# Crystals of four elements compared by shear modulus, volume per atom and bulk modulus

Using UPET, the shear modulus, volume per atom and bulk modulus of 13 crystals of four elements were calculated with PET-OMAD-S. The results are set out in the table below. Calculations of this kind do not show whether all of these crystals can actually be made, and some of them exist only on paper.

\begin{tabular}{lrrrr}
\hline
crystal & structure & shear modulus (GPa) & volume per atom (Å³) & bulk modulus (GPa) \\
\hline
NbW2CN2 & C2 & 205 & 10.34 & 352 \\
NbVCO & R3m & 74 & 10.06 & 224 \\
LaYRu6B4 & P6/mmm & 85 & 13.09 & 217 \\
Ti2NbMoN2 & Imm2 & 95 & 12.42 & 193 \\
Sc2Al2GaN5 & R3m & 67 & 12.13 & 166 \\
YScTa2O8 & P2 & 46 & 12.03 & 124 \\
ScVGaAs & Pmn2\_1 & 57 & 16.08 & 118 \\
Ba2ScVN4 & P4mm & 41 & 15.86 & 103 \\
CuAgPdSb & P3m1 & 12 & 17.35 & 98 \\
Sc6AlB2Sb & P4/mmm & 67 & 19.32 & 82 \\
Al6Sb2As3P & Cm & 34 & 24.31 & 63 \\
GaInCu2Te4 & I-4 & 20 & 28.33 & 50 \\
Pb4TeSeS2 & R3m & 24 & 28.20 & 49 \\
\hline
\end{tabular}

- Crystals with a larger volume per atom mostly have a lower bulk modulus.
- An exception is LaYRu6B4: its volume per atom is larger than that of YScTa2O8 (13.09 Å³ against 12.03 Å³), yet its bulk modulus is higher (217 GPa against 124 GPa).
- The mean volume per atom is 10.94 Å³ for the 3 crystals that contain niobium and 18.67 Å³ for the rest of the table.
- The volume per atom ranges from 10.06 Å³ for NbVCO to 28.33 Å³ for GaInCu2Te4.